**Elastic constant C44 and bulk modulus of crystals of four elements**

Below are the elastic constant C44 and bulk modulus of 11 crystals of four elements, all calculated in UPET at the PET-OMat-S level.

```
crystal             C44 (GPa)  bulk modulus (GPa)
TiTa2Nb2N5 (R-3m)         154              279.26
Zr3Al2W3C4 (P-3m1)        133              180.17
Ti2RuBiO6 (R3)             62              160.92
AlGa4P3N2 (R3m)            49               96.05
HfNbSiC (P4/mmm)           48              159.30
Cd3CoAgPt3 (P4mm)          44              112.21
AlBSbN (R3m)               37              105.16
Nb3Mo3CN5 (P4mm)           33              316.29
Y4MgScIr2 (R-3m)           23               76.44
Ca2GaAgSe4 (I-42m)          6               38.26
CsSnI2Cl (P4/mmm)           5               17.89
```

The bulk modulus is highest for Nb3Mo3CN5, at 316.29 GPa, and lowest for CsSnI2Cl, at 17.89 GPa. Where the bulk modulus is higher, the elastic constant C44 tends to be higher too. Nb3Mo3CN5 goes against this: its bulk modulus is higher than that of AlGa4P3N2 (316.29 GPa against 96.05 GPa), yet its elastic constant C44 is lower (33 GPa against 49 GPa).